Elastic constant C33 and Young's modulus of crystals that contain chlorine

The table below lists the elastic constant C33 and Young's modulus of 10 crystals that contain chlorine, all calculated with PBE+D3(BJ) in VASP 6.6.1.

| crystal | C33 (GPa) | Young's modulus (GPa) |
|---|---|---|
| WMoP2Cl2 (P-6m2) | 69.20 | 83.2 |
| CdCl2 (CdI2 type) | 21.73 | 26.5 |
| CdCl2 (R-3m) | 22.78 | 26.7 |
| MnCl2 (P4_2/nmc) | 17.42 | 14.4 |
| VCl2 (CdI2 type) | 27.84 | 39.1 |
| Ca2BrCl3 (P3m1) | 17.71 | 23.8 |
| GaSbI3Cl3 (P3) | 16.88 | 14.7 |
| BiSbI3Cl3 (P3) | 14.44 | 14.3 |
| Mg2BrCl3 (P3m1) | 22.99 | 31.8 |
| TiAsCl (P3m1) | 46.72 | 58.9 |

On the whole, the elastic constant C33 rises along with the Young's modulus: where the Young's modulus is higher, the elastic constant C33 is usually higher too. Contrary to this tendency, GaSbI3Cl3 has a higher Young's modulus than MnCl2 (14.7 GPa against 14.4 GPa), while its elastic constant C33 is lower (16.88 GPa against 17.42 GPa). The elastic constant C33 is highest for WMoP2Cl2, at 69.20 GPa, and lowest for BiSbI3Cl3, at 14.44 GPa.